**Crystals that contain niobium and their calculated electron–phonon coupling constant and density**

This table holds calculated values of the electron–phonon coupling constant and density for 17 crystals that contain niobium, obtained with PBEsol in the unnamed code.

| crystal | structure | electron–phonon coupling λ | density (g/cm³) |
|---|---|---|---|
| BaNbO3 | cubic perovskite | 0.199 | 6.838 |
| Nb3B2 | P4/mbm | 0.204 | 8.027 |
| NbVN2 | P-6m2 | 0.210 | 7.466 |
| Nb2W3 | R-3m | 0.221 | 14.998 |
| NbAl5Ni4 | P4/mmm | 0.267 | 6.085 |
| TaNb2Mo3 | P4/mmm | 0.271 | 11.113 |
| NbMo | CsCl type | 0.280 | 9.618 |
| TaNbSi4 | P4/mmm | 0.283 | 7.404 |
| Nb2CuSi2 | Immm | 0.354 | 7.084 |
| TaNb2 | cubic Laves | 0.358 | 11.217 |
| Zr3NbC4 | Cmmm | 0.428 | 7.032 |
| TiNbC2 | P4/nmm | 0.513 | 6.511 |
| Nb3Os | Pm-3n | 0.548 | 11.666 |
| TaNb2Ge6 | C222 | 0.579 | 9.342 |
| ZrNb2MoN4 | P-6m2 | 0.705 | 8.427 |
| Ta3Nb | P4/mmm | 1.012 | 14.956 |
| NbVCN | R3m | 1.043 | 7.209 |

The table shows no clear relation between the density and the electron–phonon coupling constant. NbVCN has the largest electron–phonon coupling constant in the table, 1.043, and BaNbO3 has the smallest, 0.199. Nb2CuSi2 and NbVCN have nearly the same density, 7.084 g/cm³ and 7.209 g/cm³, but their electron–phonon coupling constant differs clearly: 0.354 against 1.043.